# Crystals of the WC type compared by lattice parameter a and formation energy

The table lists lattice parameter a and formation energy for 9 crystals of the WC type. All values were calculated with SevenNet-0 in SevenNet 0.13.0.

| crystal | a (Å) | formation energy (eV/atom) |
|---|---|---|
| CuAg | 2.820 | 0.126 |
| InNi | 3.110 | 0.039 |
| AgAu | 2.952 | −0.040 |
| AgPd | 2.869 | −0.042 |
| MoN | 2.883 | −0.416 |
| NbN | 2.969 | −0.987 |
| TaN | 2.953 | −1.027 |
| VN | 2.743 | −1.096 |
| TiS | 3.244 | −1.427 |

The formation energy does not follow the lattice parameter a in any clear way. The lattice parameter a of TiS is the largest here, at 3.244 Å. That of VN is the smallest, at 2.743 Å.